Each row of the table is one of 8 crystals of three elements. The columns give density, elastic constant C44 and Poisson's ratio, calculated with PET-MAD-S 1.6 and the program UPET.

```
crystal           density (g/cm³)  C44 (GPa)  Poisson's ratio
Ga2InAs3 (I-4m2)             5.38      44.76            0.257
GaInSb2 (P3m1)               5.55      20.16            0.266
LiSn2As2 (R-3m)              5.56      10.58            0.291
GaAlAs2 (P-4m2)              4.47      51.86            0.250
HfTa3C4 (Pm-3m)             14.04     103.45            0.249
KHBr2 (I4/mcm)               3.00       5.96            0.255
MgCuSe2 (P3m1)               4.38      12.08            0.374
TaGeC2 (P6_3mc)              8.71      64.08            0.266
```

A tendency appears when we sort by the elastic constant C44. As the elastic constant C44 becomes higher, the density mostly becomes higher. GaAlAs2 and LiSn2As2 run against this tendency. Although GaAlAs2 has the higher elastic constant C44 (51.86 GPa, compared with 10.58 GPa for LiSn2As2), its density of 4.47 g/cm³ is lower than the 5.56 g/cm³ of LiSn2As2. Look at the column for the elastic constant C44. Its largest entry, 103.45 GPa, is that of HfTa3C4. Its smallest entry, 5.96 GPa, is that of KHBr2.